For 14 crystals of space group P-1, Young's modulus, Poisson's ratio and bulk modulus were calculated with MACE-MPA-0 in MACE, and the table gives the results.

| crystal | Young's modulus (GPa) | Poisson's ratio | bulk modulus (GPa) |
|---|---|---|---|
| Cr2WMoSi8 | 399 | 0.2125 | 231.08 |
| Sc8AlInN10 | 342 | 0.2131 | 198.81 |
| YSc8InN10 | 333 | 0.1869 | 177.23 |
| HfSi2SnO8 | 317 | 0.2594 | 219.83 |
| HfSiGeSnO8 | 293 | 0.2688 | 211.14 |
| ZrGe2SnO8 | 287 | 0.2728 | 210.58 |
| ZrHf3O8 | 232 | 0.3090 | 202.62 |
| Nb2RuWO8 | 205 | 0.3528 | 231.64 |
| LaYH2O4 | 115 | 0.3010 | 96.68 |
| SrCaMg2O8 | 104 | 0.3395 | 107.86 |
| Ba3Sn2B6O16 | 82 | 0.3006 | 68.48 |
| CaCd3C4O12 | 73 | 0.3451 | 78.57 |
| LiZnP2HO7 | 72 | 0.3016 | 60.28 |
| NaLiAg8Cl10 | 17 | 0.4215 | 35.84 |

Of all entries, NaLiAg8Cl10 has the highest Poisson's ratio (0.4215) and YSc8InN10 the lowest (0.1869). Broadly, Young's modulus falls as Poisson's ratio rises. Nb2RuWO8 and LiZnP2HO7 go against this tendency. The Poisson's ratio of Nb2RuWO8 is 0.3528 and that of LiZnP2HO7 is 0.3016, but the Young's modulus of Nb2RuWO8, 205 GPa, is higher than that of LiZnP2HO7, 72 GPa.